**Crystals that contain arsenic: mean nearest-neighbour distance, density and formation energy**

Below are the mean nearest-neighbour distance, density and formation energy of 9 crystals that contain arsenic. All values come from PBEsol calculations run in the unnamed plane-wave code.

```
crystal	mean nearest-neighbour distance (Å)	density (g/cm³)	formation energy (eV/atom)
GeSnAs2 (I-42d)	2.5548	5.91	0.138
AlGa2InBi3As (Cm)	2.6296	6.64	0.012
AlIn4Sb3As2 (R3m)	2.6780	5.38	-0.113
In6Sb2As3P (P31m)	2.6283	5.54	-0.135
Al4SbAs2P (Cmmm)	2.5850	4.56	-0.191
Ca2Cd3As3 (P4mm)	2.9064	6.03	-0.425
Al6In2As5N3 (Pm)	2.1276	4.60	-0.427
AlAsN2O (Cc)	1.7386	3.53	-0.882
La3Pd3As4 (I-43d)	2.7302	7.99	-1.018
```

Looking at the density, La3Pd3As4 comes out on top with 7.99 g/cm³, and AlAsN2O comes last with 3.53 g/cm³. Broadly speaking, the crystals whose density is higher are also the ones whose mean nearest-neighbour distance is larger. One exception is GeSnAs2 compared with AlIn4Sb3As2: GeSnAs2 has the higher density of the two (5.91 g/cm³ against 5.38 g/cm³), yet its mean nearest-neighbour distance is smaller (2.5548 Å against 2.6780 Å). The 5 crystals that contain aluminium have a mean density of 4.94 g/cm³, compared with 6.37 g/cm³ for the others.